The band gap and formation energy in this table came from PBE calculations run in GPAW 26.7.0, one for each of the 12 crystals that contain magnesium.

| crystal | structure | band gap (eV) | formation energy (eV/atom) |
|---|---|---|---|
| MgZnCl4 | I4_1/amd | 1.6 | -1.125 |
| SrMgFeH6 | F-43m | 1.5 | -0.333 |
| Mg2SeS | Ima2 | 2.7 | -1.338 |
| Mg10AlBi | C2 | 0.0 | -0.009 |
| MgZn2CdTe2Se2 | Cmm2 | 0.9 | -0.667 |
| LiMg2In2Ir3 | P-4m2 | 0.0 | -0.304 |
| Mg3ZnSeS3 | Amm2 | 2.4 | -1.240 |
| Mg3Sn3Se2S4 | P2/c | 0.7 | -0.836 |
| MgZnO2 | P-1 | 2.0 | -1.986 |
| MgZn3S4 | Pm-3m | 0.0 | -0.736 |
| MgZnGe2O6 | C2/c | 2.4 | -1.812 |
| MgZn3Se2S2 | P3m1 | 1.5 | -0.877 |

Crystals whose formation energy was higher usually had a band gap that was smaller, with some exceptions. One exception was SrMgFeH6 against Mg3Sn3Se2S4. SrMgFeH6 had the higher formation energy (-0.333 eV/atom against -0.836 eV/atom), yet its band gap was larger, 1.5 eV against 0.7 eV. Among the 7 crystals that contain zinc, the average formation energy was -1.206 eV/atom, against -0.564 eV/atom among all the others.